For 11 crystals of space group Pm, the table gives the mean nearest-neighbour distance and density as calculated with MACE-MPA-0. The calculations were run in MACE. The mean atomic mass in the table is not a result of the calculations. It follows directly from the chemical formula.

```json
[
  {"crystal": "TaNb2AsO10", "mean nearest-neighbour distance (Å)": 1.8651, "density (g/cm³)": 5.11, "mean atomic mass (u)": 42.98},
  {"crystal": "Fe2CoNiB4", "mean nearest-neighbour distance (Å)": 1.9503, "density (g/cm³)": 7.24, "mean atomic mass (u)": 34.07},
  {"crystal": "CoNi2PtB4", "mean nearest-neighbour distance (Å)": 1.9660, "density (g/cm³)": 9.89, "mean atomic mass (u)": 51.83},
  {"crystal": "TaBiSb2O10", "mean nearest-neighbour distance (Å)": 1.9759, "density (g/cm³)": 6.24, "mean atomic mass (u)": 56.67},
  {"crystal": "TiSnPb2O6", "mean nearest-neighbour distance (Å)": 2.0630, "density (g/cm³)": 8.19, "mean atomic mass (u)": 67.70},
  {"crystal": "Mn3FeP4", "mean nearest-neighbour distance (Å)": 2.2266, "density (g/cm³)": 6.35, "mean atomic mass (u)": 43.07},
  {"crystal": "Ni3IrSi2Ge2", "mean nearest-neighbour distance (Å)": 2.3422, "density (g/cm³)": 8.74, "mean atomic mass (u)": 71.22},
  {"crystal": "NiPdIr2Si3Ge", "mean nearest-neighbour distance (Å)": 2.4026, "density (g/cm³)": 10.19, "mean atomic mass (u)": 88.30},
  {"crystal": "Ta3NbSe10", "mean nearest-neighbour distance (Å)": 2.4832, "density (g/cm³)": 5.98, "mean atomic mass (u)": 101.82},
  {"crystal": "AlIn3As4", "mean nearest-neighbour distance (Å)": 2.5804, "density (g/cm³)": 4.98, "mean atomic mass (u)": 83.89},
  {"crystal": "CuAg4AuSn4", "mean nearest-neighbour distance (Å)": 2.8173, "density (g/cm³)": 8.82, "mean atomic mass (u)": 116.68}
]
```

The values in the table do not show any clear tendency linking the density with the mean atomic mass. For Ni3IrSi2Ge2 the density is 8.74 g/cm³, and for CuAg4AuSn4 it is 8.82 g/cm³, which is almost the same. The mean atomic mass, on the other hand, is 71.22 u for Ni3IrSi2Ge2 and 116.68 u for CuAg4AuSn4.

Not every crystal considered here is necessarily one that can be made, and calculations like these do not settle the question. Some exist only on paper.